**Crystals that contain cadmium: band gaps**

Here are 10 crystals that contain cadmium with their band gaps. The values were calculated with PBE0@PBE, using GPAW 26.7.0. Before these calculations, the structures were relaxed with r2SCAN, which is a different method from the one used for the values here. Only the mean atomic mass is not a calculated value here. It is taken from the formula of each crystal.

| crystal | structure | mean atomic mass (u) | band gap (eV) |
|---|---|---|---|
| ZnCd2Br4F2 | Immm | 72.0 | 3.66 |
| Cd4Si3GeN8 | P1 | 44.9 | 3.29 |
| MgZn2CdO4 | Pm | 41.4 | 3.05 |
| MgCdSeS | P3m1 | 61.9 | 2.98 |
| Al4Cd2S7O | R3m | 40.9 | 2.54 |
| MgCd2Te2S | Imm2 | 89.4 | 2.40 |
| MgCdHgS3 | P3m1 | 72.2 | 2.38 |
| Cd4Te3Se | Amm2 | 113.9 | 1.80 |
| ZnCd2HgTe4 | P3m1 | 125.1 | 1.72 |
| Zn3CdHg2Se6 | Cm | 98.6 | 1.60 |

ZnCd2Br4F2 has the largest band gap in the table, at 3.66 eV. The smallest band gap belongs to Zn3CdHg2Se6, at 1.60 eV. On the whole, the mean atomic mass goes down as the band gap goes up: where the band gap is larger, the mean atomic mass is mostly lower. The tendency does not hold for ZnCd2Br4F2 and Al4Cd2S7O. Although ZnCd2Br4F2 has a larger band gap (3.66 eV against 2.54 eV), its mean atomic mass (72.0 u) is higher than that of Al4Cd2S7O (40.9 u). If you separate out the 3 crystals that contain mercury, their mean band gap is 1.90 eV, compared with 2.82 eV for the rest.